Computed band gap and effective electron mass of crystals that contain magnesium

For 10 crystals that contain magnesium, the following table gives the band gap and effective electron mass. These values come from calculations with LDA, carried out in CP2K 2026.2. The structures used here were not relaxed with the same method but had been relaxed beforehand with PBEsol. The mean atomic mass requires no calculation of the crystal at all, since it follows from the formula.

```
crystal       structure  band gap (eV)  electron mass (mₑ)  mean atomic mass (u)
MgAl4CdO8         F-43m           3.52               0.341                    27
Mg2ZrTiO6          I4mm           2.78               0.507                    28
Mg2Zn2SiGeO8       Imm2           2.39               0.302                    29
Mg2SiSnN4            Pc           2.51               0.281                    31
Mg3Zn2CdO6           Cm           1.17               0.235                    34
Mg3In2GeO8           Cm           1.71               0.263                    36
MgGa4CdO8         F-43m           2.21               0.236                    39
MgGe2SnN4            Cm           0.73               0.540                    43
MgCdSn2O6        Pmn2_1           1.41               0.197                    47
Mg3Hg3SeS5         P31m           0.47               0.074                    76
```

The band gap ranges from 0.47 eV for Mg3Hg3SeS5 up to 3.52 eV for MgAl4CdO8, so these two crystals mark the smallest and the largest band gap in the table. Crystals with a higher mean atomic mass tend to have a smaller band gap, although this is a tendency rather than a strict rule. A counterexample is provided by MgGa4CdO8, whose mean atomic mass of 39 u is higher than the 34 u of Mg3Zn2CdO6, while its band gap (2.21 eV) is nevertheless larger than the 1.17 eV of Mg3Zn2CdO6. If we separate out the 7 crystals that contain oxygen, their mean band gap is 2.17 eV, while the others average 1.24 eV.

As a rule, band gaps obtained with LDA come out smaller than measured values.